The table below lists the mean nearest-neighbour distance and formation energy of 11 crystals of space group C2/m, calculated with SevenNet-0 in SevenNet 0.13.0.

```
crystal   mean nearest-neighbour distance (Å)  formation energy (eV/atom)
LiNbO3                                 2.0062                       -2.45
AlBiO3                                 1.9822                       -1.97
Sc6AlN7                                2.1972                       -1.82
Na5ReO6                                2.0942                       -1.75
Sc6GaN7                                2.2133                       -1.69
Sc6InN7                                2.2430                       -1.66
Ti2NbN3                                2.1339                       -1.51
HfTi2WC4                               2.1835                       -0.73
NaSbS2                                 2.5888                       -0.67
TaNbC2                                 2.2322                       -0.59
ZrTaSi4                                2.5436                       -0.53
```

We can see a general tendency here: where the mean nearest-neighbour distance is larger, the formation energy is mostly higher as well. The tendency does not hold for Sc6AlN7 and Ti2NbN3. With a larger mean nearest-neighbour distance (2.1972 Å against 2.1339 Å), Sc6AlN7 still has a lower formation energy (-1.82 eV/atom against -1.51 eV/atom). A further exception appears when we compare Sc6GaN7 with HfTi2WC4. Although Sc6GaN7 has a larger mean nearest-neighbour distance than HfTi2WC4, 2.2133 Å as opposed to 2.1835 Å, its formation energy is lower, at -1.69 eV/atom compared with -0.73 eV/atom. With 2.1972 Å and 2.1835 Å, Sc6AlN7 and HfTi2WC4 hardly differ in mean nearest-neighbour distance, and yet the formation energy of Sc6AlN7, -1.82 eV/atom, is clearly distinct from that of HfTi2WC4, -0.73 eV/atom. In the series Sc6AlN7 2.1972 Å, Sc6GaN7 2.2133 Å, Sc6InN7 2.2430 Å, only one element changes, moving down a group of the periodic table, and the mean nearest-neighbour distance rises at every step.